The table below gives the minimum direct gap and ionisation energy of 14 films with (11-20) faces, calculated with WC in GPAW. Each structure had first been relaxed with PBEsol.

```
crystal            crystal structure                    film  minimum direct gap (eV)  ionisation energy (eV)
NaBiS2(11-20)                   R-3m                   6.0 Å                     0.49                     4.5
In2AsN(11-20)                    R3m                   7.7 Å                     0.53                     4.7
SrAl2Si2(11-20)                P-3m1                   8.4 Å                     0.80                     3.6
GaBSb2(11-20)                    R3m                   4.0 Å                     1.14                     4.9
Pb2SeS(11-20)                   R-3m                   8.5 Å                     1.18                     4.7
Al2SbP(11-20)                    R3m                   8.2 Å                     1.18                     5.0
Mg3HgTe2S2(11-20)               P3m1                   8.6 Å                     1.84                     5.5
AlP(11-20)                  wurtzite                   9.7 Å                     1.84                     5.8
Zn2TeS(11-20)                    R3m                   6.1 Å                     1.97                     5.5
Cd2AsCl(11-20)                  P3m1                   4.4 Å                     2.05                     5.6
Zn2Cd2TeS3(11-20)                  –  8 Å, Te at the surface                     2.15                     5.8
LiGaO2(11-20)                   R-3m                   5.8 Å                     2.55                     6.0
AlBN2(11-20)                    P3m1                   8.6 Å                     2.76                     5.2
Y2ScAlO6(11-20)                    –   8 Å, O at the surface                     3.77                     6.1
```

The minimum direct gaps and ionisation energies broadly rise together: crystals with a larger minimum direct gap mostly show a higher ionisation energy. Compare AlBN2(11-20) with AlP(11-20): the minimum direct gap is 2.76 eV for AlBN2(11-20) and 1.84 eV for AlP(11-20), so larger for AlBN2(11-20), whereas the ionisation energy of AlBN2(11-20), 5.2 eV, is lower than that of AlP(11-20), 5.8 eV. The highest ionisation energy in the table belongs to Y2ScAlO6(11-20), at 6.1 eV, and the lowest to SrAl2Si2(11-20), at 3.6 eV.